## Electron affinity, band gap and ionisation energy for a set of films with (10-10) faces

Set out below are the electron affinity, band gap and ionisation energy of 7 films with (10-10) faces. Every value was calculated with VASP, using PBE.

| crystal | crystal structure | film | electron affinity (eV) | band gap (eV) | ionisation energy (eV) |
|---|---|---|---|---|---|
| ZnS(10-10) | – | 10 Å, S at the surface | 3.757 | 2.24 | 6.00 |
| LiCl(10-10) | wurtzite | 10.2 Å | 1.720 | 5.77 | 7.49 |
| SiC(10-10) | wurtzite | 8.0 Å, H-capped | 1.988 | 2.99 | 4.98 |
| Si3Sn(10-10) | P-3m1 | 14.0 Å, H-capped | 3.990 | 0.19 | 4.18 |
| Si(10-10) | R-3 | 3.4 Å, H-capped | 2.786 | 2.65 | 5.44 |
| InSb(10-10) | wurtzite | 8.1 Å | 3.899 | 0.70 | 4.60 |
| CuI(10-10) | wurtzite | 14.9 Å | 3.341 | 1.36 | 4.70 |

The extremes of band gap are found in LiCl(10-10) (5.77 eV) and Si3Sn(10-10) (0.19 eV). In most cases, the crystal with the larger electron affinity of a given pair is the one with the smaller band gap. The tendency does not hold for ZnS(10-10) and CuI(10-10). Although the electron affinity of ZnS(10-10) is larger (3.757 eV as against 3.341 eV), its band gap of 2.24 eV is larger than the 1.36 eV of CuI(10-10).